# Crystals that contain gold compared by net spin moment per atom, density and mean nearest-neighbour distance

Each row gives one of 8 crystals that contain gold. The columns hold the net spin moment per atom, density and mean nearest-neighbour distance, as calculated with PBEsol in Quantum ESPRESSO.

| crystal | structure | net moment per atom (μB) | density (g/cm³) | mean nearest-neighbour distance (Å) |
|---|---|---|---|---|
| Mn3InAuO8 | Cm | 0.691 | 7.02 | 1.92 |
| Mn3TlAuO8 | Cm | 0.645 | 7.78 | 1.92 |
| Co3Au | Cu3Au type | 1.315 | 12.79 | 2.58 |
| Mn2NiAuSb2 | P-62m | 1.332 | 9.45 | 2.63 |
| Mn2Au3Ir3 | P-4m2 | 0.929 | 17.88 | 2.72 |
| MnAu | CsCl type | 2.022 | 13.32 | 2.73 |
| MnAu2 | I4/mmm | 1.327 | 15.54 | 2.74 |
| CoAu2Sn | Heusler | 0.363 | 14.26 | 2.79 |

- Sorting by mean nearest-neighbour distance roughly sorts by density in the same direction. The match is not exact.
- CoAu2Sn has a larger mean nearest-neighbour distance than Mn2Au3Ir3, at 2.79 Å against 2.72 Å. Yet its density is lower, at 14.26 g/cm³ against 17.88 g/cm³.
- Mn2Au3Ir3 and MnAu match closely in mean nearest-neighbour distance (2.72 Å, 2.73 Å). Their density values of 17.88 g/cm³ and 13.32 g/cm³ do not.